Calculated work function and surface energy of films that contain silicon

For 10 films that contain silicon, the work function and surface energy were calculated with PBEsol. The program used was Quantum ESPRESSO 7.5. The table below shows the results.

```
crystal        crystal structure    film  work function (eV)  surface energy (J/m²)
WSiGe(110)                  I4mm  11.5 Å               4.415                    2.3
MgSi(010)                    P-1  17.3 Å               3.188                    0.8
NiSi2(110)              fluorite   3.8 Å               4.609                    1.5
RuSi(110)              CsCl type  12.4 Å               5.061                    1.9
ZrCuSi2(100)              P4/nmm   5.5 Å               4.284                    2.1
WMoSi2(10-10)              P-3m1   8.1 Å               4.678                    2.4
ZrSi(100)                   Pnma   3.5 Å               3.111                    2.5
ZrHfSi2(010)              Pmc2_1  10.5 Å               3.934                    2.5
MoSi2(0001)               P6_222   8.8 Å               4.272                    2.3
Y2AlSi2(100)                Immm   4.1 Å               3.608                    1.5
```

There is no clear trend linking the work function to the surface energy in this set of crystals. The work function of NiSi2(110) is 4.609 eV and that of WMoSi2(10-10) is 4.678 eV, almost the same. Their surface energies, 1.5 J/m² and 2.4 J/m², differ clearly. The mean surface energy is 2.4 J/m² for the 3 crystals that contain zirconium and 1.8 J/m² for the crystals that do not.